### Calculated c-axis product of resistivity and mean free path, Grüneisen parameter and c-axis Drude plasma energy for crystals that contain titanium

For 13 crystals that contain titanium, the c-axis product of resistivity and mean free path, Grüneisen parameter and c-axis Drude plasma energy were computed at the PBEsol level with Quantum ESPRESSO. The table gives the results.

```
crystal,c-axis product of resistivity and mean free path (×10⁻¹⁶ Ω m²),Grüneisen parameter at 300 K,c-axis Drude plasma energy (eV)
ZrTiN2 (P4/mmm),6.293,1.880,7.867
TiVC2 (P4/mmm),8.121,1.837,5.588
HfTiCN (P4/mmm),9.640,1.755,6.094
TiNbC2 (P4/mmm),9.277,1.717,6.064
TiTaC2 (P4/mmm),9.302,1.715,6.285
HfTiC2 (P4/mmm),23.617,1.681,3.587
TiTaC2 (R-3m),9.125,1.676,6.305
TiRu (CsCl type),14.646,1.671,4.950
TiGa (P4/mmm),12.246,1.647,4.347
TiC (rock salt),23.983,1.545,3.549
TiAl3 (I4/mmm),15.141,1.507,3.999
TiAl (P4/mmm),10.075,1.385,4.580
TiB2 (P6/mmm),26.430,1.278,3.438
```

- The Grüneisen parameter and the c-axis product of resistivity and mean free path tend to move in opposite directions. Where the Grüneisen parameter is larger, the c-axis product of resistivity and mean free path is mostly smaller.
- An exception appears between HfTiC2 (Grüneisen parameter 1.681, c-axis product of resistivity and mean free path 23.617 ×10⁻¹⁶ Ω m²) and TiAl (Grüneisen parameter 1.385, c-axis product of resistivity and mean free path 10.075 ×10⁻¹⁶ Ω m²). The Grüneisen parameter is larger for HfTiC2, but its c-axis product of resistivity and mean free path is larger.
- Likewise, HfTiCN has a larger Grüneisen parameter than TiTaC2 (R-3m) (1.755 against 1.676), and still its c-axis product of resistivity and mean free path is larger: 9.640 ×10⁻¹⁶ Ω m² for HfTiCN, 9.125 ×10⁻¹⁶ Ω m² for TiTaC2 (R-3m).
- The series TiVC2 1.837, TiNbC2 1.717, TiTaC2 (P4/mmm) 1.715 replaces one element by the next heavier one in its group. The Grüneisen parameter drops each time.
- No crystal in the table exceeds the Grüneisen parameter of ZrTiN2, and none falls below that of TiB2.
- HfTiC2 and TiTaC2 (R-3m) have nearly the same Grüneisen parameter, 1.681 and 1.676, but clearly different c-axis products of resistivity and mean free path, 23.617 ×10⁻¹⁶ Ω m² and 9.125 ×10⁻¹⁶ Ω m².